The table below gives the lattice parameter b, mean nearest-neighbour distance, effective hole mass and minimum direct gap for 8 crystals of space group P2/m that contain selenium. All values were obtained from PBE+D3(BJ) calculations carried out in GPAW 26.7.0.

| crystal | b (Å) | mean nearest-neighbour distance (Å) | hole mass (mₑ) | minimum direct gap (eV) |
|---|---|---|---|---|
| BiSbTeSe2 | 4.1593 | 2.8893 | 0.12 | 0.31 |
| Ga4TeSe2S | 3.8224 | 2.4597 | 0.23 | 0.77 |
| ZrPtSe2S2 | 3.6821 | 2.4971 | 0.47 | 0.55 |
| W2SeS3 | 3.1838 | 2.4260 | 0.69 | 1.33 |
| MgAlSe2I | 3.7018 | 2.5954 | 0.73 | 1.45 |
| Mo2SeS3 | 3.1794 | 2.4179 | 0.79 | 1.28 |
| W2Se3S | 3.2460 | 2.4694 | 0.81 | 1.14 |
| WMoTeSe3 | 3.3333 | 2.5579 | 1.08 | 1.00 |

With a mean nearest-neighbour distance of 2.8893 Å, BiSbTeSe2 stands at the upper end of the range, while Mo2SeS3, at 2.4179 Å, marks the lower end. In general, the lattice parameter b increases with the mean nearest-neighbour distance, so that a larger mean nearest-neighbour distance mostly goes along with a larger lattice parameter b. This trend is not without exceptions. WMoTeSe3 has a larger mean nearest-neighbour distance than Ga4TeSe2S (2.5579 Å against 2.4597 Å), yet its lattice parameter b is smaller (3.3333 Å against 3.8224 Å).